**Density and lattice parameter a for crystals with the rock-salt structure**

This page gathers density and lattice parameter a for 8 crystals with the rock-salt structure. None of these numbers are measured. They come from PET-MAD-S 1.6+D3(BJ) calculations run in UPET.

```
crystal,density (g/cm³),a (Å)
CaTe,4.369,6.340
BaS,4.317,6.388
LiI,4.292,5.917
CaSe,3.843,5.904
CaO,3.419,4.776
CaS,2.628,5.671
LiCl,2.161,5.070
NaH,1.520,4.716
```

On the whole, a higher density goes with a larger lattice parameter a in this table. Expect some exceptions. Compare CaTe with BaS: CaTe has a higher density (4.369 g/cm³ versus 4.317 g/cm³), and still its lattice parameter a of 6.340 Å is smaller than the 6.388 Å of BaS.

The lattice parameter a ranges from 4.716 Å for NaH up to 6.388 Å for BaS. Replacing one element by the next heavier member of its group raises the lattice parameter a at each step: CaO 4.776 Å, CaS 5.671 Å, CaSe 5.904 Å, CaTe 6.340 Å.